Computed maximum gap near the Fermi level and distance to the site's neighbours for point defects in crystals that contain oxygen

For 19 point defects in crystals that contain oxygen, the maximum gap near the Fermi level and distance to the site's neighbours were calculated with HSE06, using the unnamed plane-wave code. The results are given in the following table.

\begin{tabular}{lrrrr}
\hline
crystal & crystal structure & defect & max. gap near the Fermi level (eV) & mean distance to neighbours (Å) \\
\hline
SiO2 & P3\_221 & Se-doped, cell of 27 atoms & 5.5 & 2.24 \\
BaAl2O4 & P6\_322 & S-doped, cell of 42 atoms & 5.3 & 2.25 \\
LaVO4 & P2\_1/c & Ta-doped, cell of 24 atoms & 5.2 & 1.86 \\
YTaO4 & P2/c & 6.25\% Se & 4.5 & 2.48 \\
ZnGeO3 & R3c & In-doped, cell of 40 atoms & 3.1 & 2.07 \\
MgO & rock salt & Pt-doped, cell of 54 atoms & 3.0 & 2.23 \\
LiTaO3 & R3c & 12.5\% Ga & 2.9 & 1.97 \\
YVO4 & I4\_1/a & S-doped, cell of 24 atoms & 2.9 & 2.13 \\
Sr2TiO4 & I4/mmm & 5\% Se & 2.9 & 2.58 \\
SnO2 & Pa-3 & Ge-doped, cell of 48 atoms & 2.7 & 1.94 \\
GeO2 & rutile & 25\% Pb & 2.5 & 2.09 \\
Nb2O5 & C2/c & Sc-doped, cell of 28 atoms & 2.2 & 2.10 \\
ZrO2 & P2\_1/c & 12.5\% Ru & 2.1 & 2.14 \\
Ba3ZnN2O & P4/mmm & P-doped, cell of 28 atoms & 1.6 & 2.13 \\
LuVO4 & I4\_1/amd & 4.17\% P & 1.5 & 2.10 \\
ZnO & wurtzite & Te-doped, cell of 36 atoms & 1.2 & 2.32 \\
AuO & P2\_1/c & S-doped, cell of 32 atoms & 1.0 & 2.25 \\
ZnAg2SiO4 & Pc & As-doped, cell of 32 atoms & 0.9 & 2.35 \\
InO & I4/mmm & 25\% Pb & 0.4 & 2.30 \\
\hline
\end{tabular}

Within this set of crystals, the distance to the site's neighbours and the maximum gap near the Fermi level showed no clear connection. A similar distance to the site's neighbours did not imply a similar maximum gap near the Fermi level: Se-doped SiO2 and S-doped AuO, with 2.24 Å and 2.25 Å, had a maximum gap near the Fermi level of 5.5 eV and 1.0 eV respectively. The distance to the site's neighbours was largest for Sr2TiO4 with 5% Se, at 2.58 Å, and smallest for Ta-doped LaVO4, at 1.86 Å.